### Calculated lattice parameter a, band gap and formation energy for crystals of space group P-4m2

Using Quantum ESPRESSO 7.5 with PBE+D3, we calculated the lattice parameter a, band gap and formation energy of 6 crystals of space group P-4m2. The table summarises these values. The mean atomic mass follows from the formula and does not depend on the calculations. Calculations of this kind do not tell us whether all of these crystals can actually be made. Some of them exist only on paper.

```
crystal	mean atomic mass (u)	a (Å)	band gap (eV)	formation energy (eV/atom)
Cs2Sn2Br3Cl3	84.9	5.7338	0.70	-1.559
MgZnTe2	86.2	4.4163	1.62	-0.621
RbCaInP2	60.5	4.6382	0.86	-0.594
ZnCdTe2	108.2	4.4519	0.86	-0.398
ZnPbTe2	131.9	4.5404	0.27	-0.236
RbInPbP2	93.9	4.9057	0.00	-0.076
```

There is a general tendency for the mean atomic mass to be higher in crystals whose formation energy is higher. Not every pair follows this. Although RbCaInP2 has a higher formation energy than Cs2Sn2Br3Cl3 (-0.594 eV/atom against -1.559 eV/atom), its mean atomic mass is lower (60.5 u against 84.9 u).